### Films with (11-20) faces: mean nearest-neighbour distance and surface energy

The table lists the mean nearest-neighbour distance and surface energy of 9 films with (11-20) faces, calculated with PET-OMAD-S in UPET.

| crystal | crystal structure | film | mean nearest-neighbour distance (Å) | surface energy (J/m²) |
|---|---|---|---|---|
| PtRh(11-20) | R-3m | 5.5 Å | 2.595 | 2.476 |
| CaLiAlF6(11-20) | P312 | 5.0 Å | 1.795 | 0.698 |
| Al(11-20) | hcp | 10.0 Å | 2.754 | 1.091 |
| Li4Ag2PbBi(11-20) | R3m | 11.8 Å | 2.758 | 0.513 |
| GaAs(11-20) | wurtzite | 4.0 Å | 2.404 | 0.534 |
| WN(11-20) | WC type | 14.2 Å | 2.141 | 1.871 |
| SrCaF4(11-20) | R-3m | 5.9 Å | 2.322 | 0.617 |
| LiNbO3(11-20) | R3c | 10.1 Å | 1.877 | 1.110 |
| Ga2AsN(11-20) | P3m1 | 3.6 Å | 1.987 | 0.158 |

Sorting by surface energy does not sort the crystals by mean nearest-neighbour distance in any clear way. At 2.476 J/m², the surface energy of PtRh(11-20) is the highest. At 0.158 J/m², that of Ga2AsN(11-20) is the lowest. The surface energy of Al(11-20), 1.091 J/m², is close to that of LiNbO3(11-20), 1.110 J/m². The mean nearest-neighbour distance is not: 2.754 Å for Al(11-20), 1.877 Å for LiNbO3(11-20).